Below are band gap and effective hole mass of 14 crystals that contain scandium, calculated with LDA using CP2K 2026.2. Relaxation was done separately, with PBE. The mean atomic mass needs no calculation, just the formula.

```
crystal     structure  band gap (eV)  hole mass (mₑ)  mean atomic mass (u)
YScIn2N4         Fmmm          1.102             0.5                 52.44
YScIn2N4           C2          0.704             0.6                 52.44
Y3Sc2InN6          Cm          0.547             0.6                 46.29
ScZnInO4          R3m          1.583             1.9                 41.31
Sc5In2N7         R-3m          0.666             0.4                 39.46
YSc2N3           Cmcm          0.417             0.3                 36.81
Sc4InN5          I4/m          0.901             0.4                 36.47
ScAlGa6O12         P1          2.306             4.6                 34.11
Sc4AlInN6        Pmmn          0.831             0.5                 33.81
Sc4AlInN6          C2          0.963             0.5                 33.81
ScGaO3            R-3          4.058             1.5                 32.54
Sc4AlGaN6        C2/m          0.531             0.5                 30.05
Sc2Si2O7         C2/m          4.182             3.2                 23.46
ScAl2BN4         P3m1          2.261             1.0                 20.72
```

At 4.182 eV, the band gap of Sc2Si2O7 is the largest here. The band gap of YSc2N3, 0.417 eV, is the smallest. A larger effective hole mass usually goes with a larger band gap.

One exception is Y3Sc2InN6. Its effective hole mass is larger than that of Sc4InN5 (0.6 mₑ vs 0.4 mₑ), but its band gap is smaller (0.547 eV vs 0.901 eV). Another exception is YScIn2N4 (C2) against YScIn2N4 (Fmmm). The effective hole mass of YScIn2N4 (C2) is larger, 0.6 mₑ against 0.5 mₑ, but its band gap of 0.704 eV is smaller than the 1.102 eV of YScIn2N4 (Fmmm). The band gap averages 3.032 eV over the 4 crystals that contain oxygen and 0.892 eV over the rest. Expect band gaps from LDA to be somewhat smaller than experiment.